Results for crystals of space group Pmm2: Fermi velocity and lattice parameter c

Below are 6 crystals of space group Pmm2 with their Fermi velocity and lattice parameter c, each calculated with PBEsol using ABINIT 10.8.3.

```json
[
  {"crystal": "LaZrHf2", "mean Fermi velocity (×10⁵ m/s)": 2.54, "c (Å)": 5.80},
  {"crystal": "LuZrHf2", "mean Fermi velocity (×10⁵ m/s)": 2.86, "c (Å)": 5.60},
  {"crystal": "ScHf2Nb", "mean Fermi velocity (×10⁵ m/s)": 2.92, "c (Å)": 5.48},
  {"crystal": "TaSiSnC", "mean Fermi velocity (×10⁵ m/s)": 3.86, "c (Å)": 7.30},
  {"crystal": "GaBiAsP", "mean Fermi velocity (×10⁵ m/s)": 5.22, "c (Å)": 6.43},
  {"crystal": "SnGeSiC", "mean Fermi velocity (×10⁵ m/s)": 8.27, "c (Å)": 5.56}
]
```

The Fermi velocity is highest for SnGeSiC, with 8.27 ×10⁵ m/s, and lowest for LaZrHf2, with 2.54 ×10⁵ m/s. The Fermi velocity and the lattice parameter c do not show any clear connection across these crystals. If we split the table, the 3 crystals that contain hafnium come to a mean Fermi velocity of 2.77 ×10⁵ m/s, compared with 5.78 ×10⁵ m/s for the remaining ones.